Computed maximum atomic spin moment and gap between filled and empty levels for point defects in crystals that contain manganese

Below are calculated values for 13 point defects in crystals that contain manganese. The table gives the maximum atomic spin moment and gap between filled and empty levels, computed with PBE in CP2K.

\begin{tabular}{lrrrr}
\hline
crystal & crystal structure & defect & max. spin moment of an atom (μB) & gap between filled and empty levels (eV) \\
\hline
MnZnSe2 & R3m & 25\% Cr & 4.842 & 0.00 \\
MnPbO4 & Cmmm & Cr-doped, −1.2\% biaxial strain in the (001) plane, cell of 24 atoms & 3.115 & 0.00 \\
MnS & I-4m2 & C interstitial, +2\% biaxial strain in the (001) plane, cell of 33 atoms & 4.614 & 0.00 \\
Rb3Mn2Cl7 & I4/mmm & Rb vacancy (12-fold site), cell of 23 atoms & 4.665 & 0.00 \\
NbMnO4 & Cmmm & Hf-doped, cell of 24 atoms & 4.189 & 0.00 \\
TiMn2SnO6 & R3 & In-doped, cell of 40 atoms & 4.757 & 0.00 \\
MnO & R-3m & Li interstitial, cell of 29 atoms & 4.673 & 0.00 \\
V2Mn2O7 & C2/m & In-doped, cell of 33 atoms & 4.542 & 0.00 \\
MnO2 & P4\_2nm & H-doped, cell of 36 atoms & 3.225 & 0.03 \\
MnF2 & P4\_2/mnm & F vacancy, cell of 23 atoms & 5.129 & 0.22 \\
NaMnO2 & C2/m & Pt-doped, cell of 32 atoms & 3.792 & 0.27 \\
MnZn4Te5 & Cm & O interstitial, cell of 31 atoms & 4.947 & 0.40 \\
SrMn2O4 & I4\_1/a & Sr vacancy, cell of 27 atoms & 3.716 & 0.61 \\
\hline
\end{tabular}

The maximum atomic spin moment is largest for the F vacancy in MnF2 (5.129 μB) and smallest for Cr-doped MnPbO4 (3.115 μB). Here the gap between filled and empty levels and the maximum atomic spin moment seem unrelated. Neither tracks the other in a clear way. Of the crystals in the table, 8 contain oxygen. They average 4.001 μB in maximum atomic spin moment. The remaining crystals average 4.839 μB.